Computed density and volume per atom of crystals of four elements

For 13 crystals of four elements, we calculated the density and volume per atom with rev-vdW-DF2, using CP2K 2026.2. The results are given below. Mean atomic masses are obtained from the formula and are not results of the calculations.

```
crystal            density (g/cm³)  volume per atom (Å³)  mean atomic mass (u)
NbWSe2S2 (P-6m2)              6.89                20.036                    83
Cu3AgRu2S6 (C2/m)             4.94                19.396                    58
Cd2HgTe2S (Imm2)              6.02                32.766                   119
Hf4ZnAl6Ag (C2/m)             8.42                17.243                    87
Ta2PBrN2 (Pc)                 7.31                18.966                    83
Zr2HfTiO8 (C222)              5.45                13.618                    45
HfAg2MoF12 (Cmmm)             4.96                15.038                    45
TaMoSe2S2 (P3m1)              6.88                20.073                    83
TiCu2AgMo (I4mm)              8.60                14.620                    76
NbSbI4Cl4 (Cmmm)              4.40                32.594                    86
Cd4AsPCl2 (P1)                4.48                29.042                    78
Al2B2PN3 (P-6m2)              2.03                15.162                    19
Ta2PN2F (Pc)                  9.08                13.411                    73
```

Of the crystals in the table, Cd2HgTe2S has the largest volume per atom (32.766 Å³) and Ta2PN2F the smallest volume per atom (13.411 Å³). Where the volume per atom is larger, the mean atomic mass is usually higher too.

Compared with Hf4ZnAl6Ag, Cd4AsPCl2 has a larger volume per atom (29.042 Å³ against 17.243 Å³) but a lower mean atomic mass (78 u against 87 u), contrary to the trend. Al2B2PN3 and Ta2PN2F likewise do not follow the tendency. The volume per atom is larger for Al2B2PN3 (15.162 Å³) than for Ta2PN2F (13.411 Å³), whereas the mean atomic mass is lower for Al2B2PN3 (19 u) than for Ta2PN2F (73 u).